We ran PET-OMAD-S calculations in UPET for 13 crystals that contain calcium. The table shows the resulting density, volume per atom and formation energy. The column with mean atomic mass is not a result of the calculations. It follows directly from the formula.

| crystal | mean atomic mass (u) | density (g/cm³) | volume per atom (Å³) | formation energy (eV/atom) |
|---|---|---|---|---|
| Ca7MgC16 (Fmmm) | 20.71 | 2.109 | 16.3 | 0.17 |
| CaMg14Nb (P-6m2) | 29.58 | 2.183 | 22.5 | 0.08 |
| CaAl2C2 (P-3m1) | 23.61 | 3.056 | 12.8 | −0.25 |
| Ca2CdH6 (I4/mmm) | 22.07 | 3.390 | 10.8 | −0.31 |
| CaZn2Ga2 (P4/nmm) | 62.06 | 5.614 | 18.4 | −0.37 |
| Ca2GaIn (Amm2) | 66.17 | 4.053 | 27.1 | −0.47 |
| Ca2Mg3CdSb4 (Cm) | 75.25 | 4.516 | 27.7 | −0.67 |
| Ca2Zn3Te3Se2 (R3m) | 81.70 | 4.476 | 30.3 | −0.84 |
| CaCdAsCl (P-6m2) | 65.72 | 3.924 | 27.8 | −1.08 |
| Ca2TiGeN4 (I-4) | 32.09 | 3.898 | 13.7 | −1.09 |
| Ca5As3H (P6_3/mcm) | 47.35 | 3.559 | 22.1 | −1.14 |
| SrCaAsI (Pmm2) | 82.38 | 3.168 | 43.2 | −1.16 |
| Na2Ca3Te4 (P-43m) | 75.18 | 3.075 | 40.6 | −1.18 |

SrCaAsI has the largest volume per atom in the table, with 43.2 Å³. Ca2CdH6 has the smallest volume per atom, with 10.8 Å³. As a rule, a larger volume per atom comes with a higher mean atomic mass. There may be exceptions. Not all crystals follow it. Ca7MgC16 has a larger volume per atom than CaAl2C2, 16.3 Å³ versus 12.8 Å³. Its mean atomic mass, however, is lower: 20.71 u versus 23.61 u. Compare CaMg14Nb with CaZn2Ga2 as well. The volume per atom is 22.5 Å³ for CaMg14Nb and 18.4 Å³ for CaZn2Ga2. So CaMg14Nb has the larger volume per atom. But the mean atomic mass of CaMg14Nb (29.58 u) is lower than that of CaZn2Ga2 (62.06 u). This is a further exception. The mean volume per atom is 31.0 Å³ for the 3 crystals that contain arsenic. It is 22.0 Å³ for the remaining crystals.